**Calculated ionisation energy, minimum direct gap and electron affinity for films that contain indium**

For 16 films that contain indium, the table gives the ionisation energy, minimum direct gap and electron affinity as calculated with WC. The calculations were run in SIESTA. The crystal structures were relaxed beforehand with a different method, PBEsol.

<table>
<tr><th>crystal</th><th>crystal structure</th><th>film</th><th>ionisation energy (eV)</th><th>minimum direct gap (eV)</th><th>electron affinity (eV)</th></tr>
<tr><td>In2TeC(11-20)</td><td>R3m</td><td>5.9 Å</td><td>4.534</td><td>0.4</td><td>4.20</td></tr>
<tr><td>InAs(110)</td><td>zinc blende</td><td>4.3 Å</td><td>5.093</td><td>1.8</td><td>3.47</td></tr>
<tr><td>InTe(101)</td><td>I4/mcm</td><td>5.4 Å</td><td>4.591</td><td>0.6</td><td>4.03</td></tr>
<tr><td>Al3Ga2InAs6(010)</td><td>Cm</td><td>18.3 Å</td><td>5.046</td><td>1.1</td><td>4.17</td></tr>
<tr><td>Sc3In2N5(110)</td><td>C2/m</td><td>9.1 Å</td><td>3.719</td><td>0.7</td><td>2.97</td></tr>
<tr><td>AlIn2As3(010)</td><td>Imm2</td><td>18.9 Å</td><td>4.913</td><td>0.8</td><td>4.07</td></tr>
<tr><td>La2ScInO6(010)</td><td>P2_1/c</td><td>11.7 Å</td><td>5.603</td><td>3.0</td><td>2.67</td></tr>
<tr><td>AlInO3(11-20)</td><td>R3m</td><td>8.1 Å</td><td>6.553</td><td>1.6</td><td>4.99</td></tr>
<tr><td>Ga3InC3(11-20)</td><td>P-6m2</td><td>3.4 Å</td><td>4.524</td><td>0.7</td><td>4.00</td></tr>
<tr><td>Sc3InN4(11-20)</td><td>R-3m</td><td>6.4 Å</td><td>3.746</td><td>1.1</td><td>2.80</td></tr>
<tr><td>In2AsP(110)</td><td>–</td><td>9 Å, P at the surface</td><td>5.072</td><td>1.0</td><td>4.07</td></tr>
<tr><td>InBSbP(11-20)</td><td>P3m1</td><td>3.9 Å</td><td>5.059</td><td>1.0</td><td>4.15</td></tr>
<tr><td>GaInN2(11-20)</td><td>P3m1</td><td>8.4 Å</td><td>5.340</td><td>0.8</td><td>4.53</td></tr>
<tr><td>In2PN(110)</td><td>Pmc2_1</td><td>6.6 Å</td><td>5.171</td><td>1.2</td><td>4.10</td></tr>
<tr><td>GaIn4As5(11-20)</td><td>R3m</td><td>8.5 Å</td><td>4.916</td><td>1.0</td><td>3.90</td></tr>
<tr><td>Ga2InN3(100)</td><td>Cmc2_1</td><td>5.0 Å</td><td>5.891</td><td>1.2</td><td>4.68</td></tr>
</table>

The lowest ionisation energy belongs to Sc3In2N5(110), at 3.719 eV. The highest belongs to AlInO3(11-20), at 6.553 eV. There is a general tendency for the minimum direct gap and the ionisation energy to rise together, though not in every case. Al3Ga2InAs6(010) and GaInN2(11-20) go against this. The minimum direct gap of Al3Ga2InAs6(010) is larger (1.1 eV against 0.8 eV), but its ionisation energy is lower than that of GaInN2(11-20) (5.046 eV against 5.340 eV). Sc3InN4(11-20) and AlIn2As3(010) go against the tendency as well: Sc3InN4(11-20) has the larger minimum direct gap (1.1 eV against 0.8 eV), yet its ionisation energy of 3.746 eV is lower than the 4.913 eV of AlIn2As3(010).